Calculated densities of states near the Fermi level for a set of crystals that contain titanium

For 6 crystals that contain titanium, the densities of states near the Fermi level listed in the table are results of calculations carried out with Quantum ESPRESSO 7.5 at the LDA level. The geometries entering these calculations stem from an earlier relaxation with rev-vdW-DF2. The mean atomic mass given in the table is not a calculated result but follows directly from the chemical formula.

<table>
<tr><th>crystal</th><th>mean atomic mass (u)</th><th>DOS within 0.2 eV of the Fermi level (states/eV per atom)</th></tr>
<tr><td>TiPtSe4 (P-3m1)</td><td>93</td><td>0.3</td></tr>
<tr><td>TiMo2Se6 (P-3m1)</td><td>79</td><td>0.4</td></tr>
<tr><td>Ti2VSe4S2 (P3m1)</td><td>59</td><td>0.4</td></tr>
<tr><td>TiBrO (Pmmn)</td><td>48</td><td>0.5</td></tr>
<tr><td>ZrTiCl6 (P-31m)</td><td>44</td><td>0.6</td></tr>
<tr><td>TiWTeS3 (P3m1)</td><td>76</td><td>0.6</td></tr>
</table>

- For the 3 crystals that contain selenium, the mean density of states near the Fermi level comes to 0.4 states/eV per atom, and for the remaining crystals to 0.6 states/eV per atom.
- In most of these crystals a higher mean atomic mass is matched by a lower density of states near the Fermi level, although this holds as a tendency rather than a rule.
- One pair that goes against it is TiWTeS3 and TiBrO. Although TiWTeS3 has the higher mean atomic mass, 76 u compared with 48 u, its density of states near the Fermi level of 0.6 states/eV per atom is higher than the 0.5 states/eV per atom of TiBrO.